**Table of density and volume per atom for crystals that contain cobalt**

Calculations with r2SCAN+rVV10, carried out in VASP 6.6.1, yielded the density and volume per atom of the 16 crystals that contain cobalt shown in the table. The mean atomic mass is not a result of the calculations but follows from the chemical formula.

| crystal | structure | mean atomic mass (u) | density (g/cm³) | volume per atom (Å³) |
|---|---|---|---|---|
| NbCo2Pt | P4/mmm | 101.46 | 12.8 | 13.200 |
| TaCoSi | half-Heusler | 89.32 | 10.2 | 14.512 |
| NbCo2Ni | P4/mmm | 67.37 | 9.4 | 11.909 |
| CoGe | P2_13 | 65.78 | 9.1 | 11.975 |
| CoPSe3 | R-3 | 65.36 | 5.4 | 20.089 |
| CoRuSi | Pm | 62.70 | 8.8 | 11.779 |
| Zr3CoNi2Si3 | P3m1 | 59.36 | 6.0 | 16.417 |
| MnFeCo3Ni3 | P4mm | 57.96 | 8.7 | 11.080 |
| MnFe2Co | P3m1 | 56.39 | 9.4 | 9.932 |
| CoSbS3 | C2/m | 55.37 | 4.6 | 19.927 |
| TiCo | CsCl type | 53.40 | 6.7 | 13.248 |
| Al4CoNi2Cu | Pmmm | 43.47 | 6.1 | 11.809 |
| CoNiRuSi6 | P3m1 | 43.02 | 5.3 | 13.358 |
| AlCo | CsCl type | 42.96 | 6.4 | 11.163 |
| FeCoB2 | P2_1/m | 34.10 | 7.3 | 7.759 |
| CoC2S2N2 | C2/m | 25.01 | 2.8 | 14.897 |

Among the crystals listed, NbCo2Pt has the highest density, at 12.8 g/cm³, and CoC2S2N2 the lowest, at 2.8 g/cm³. As a rule, crystals whose density is higher also have a higher mean atomic mass. One departure is seen for FeCoB2, whose density of 7.3 g/cm³ is higher than the 5.4 g/cm³ of CoPSe3, while its mean atomic mass of 34.10 u is lower than the 65.36 u of CoPSe3. The lower density of CoPSe3 compared with FeCoB2, despite its heavier atoms, is explained by the greater volume per atom, 20.089 Å³ against 7.759 Å³.